# Band gap on the k-point mesh and net spin moment per atom for a set of crystals of space group C2 that contain oxygen

Calculations with PBE+U in VASP 6.6.1 gave the band gap on the k-point mesh and net spin moment per atom of 9 crystals of space group C2 that contain oxygen, which are listed in the table. Zero stands for any gap under 0.1 eV.

| crystal | gap on the k-point mesh (eV) | net moment per atom (μB) |
|---|---|---|
| CoAg5Si2O8 | 0.00 | 0.19 |
| Mn5MoO8 | 0.00 | 0.36 |
| La8Mn4O17 | 0.88 | 0.62 |
| V2Ni2O3F9 | 1.01 | 0.31 |
| Na2Co2O3F2 | 1.18 | 0.00 |
| Mn11ZnO16 | 1.27 | 0.18 |
| YFe2O4 | 2.01 | 0.00 |
| MgV2CoO7 | 2.15 | 0.00 |
| FeCoTe3O8 | 2.65 | 0.00 |

- The 3 crystals that contain manganese had a mean band gap on the k-point mesh of 0.72 eV, the others one of 1.50 eV.
- Where the band gap on the k-point mesh was larger, the net spin moment per atom was mostly smaller.
- An example that did not follow was La8Mn4O17 against CoAg5Si2O8. The band gap on the k-point mesh was 0.88 eV for La8Mn4O17 and 0.00 eV for CoAg5Si2O8, yet the net spin moment per atom of La8Mn4O17 (0.62 μB) was larger than that of CoAg5Si2O8 (0.19 μB).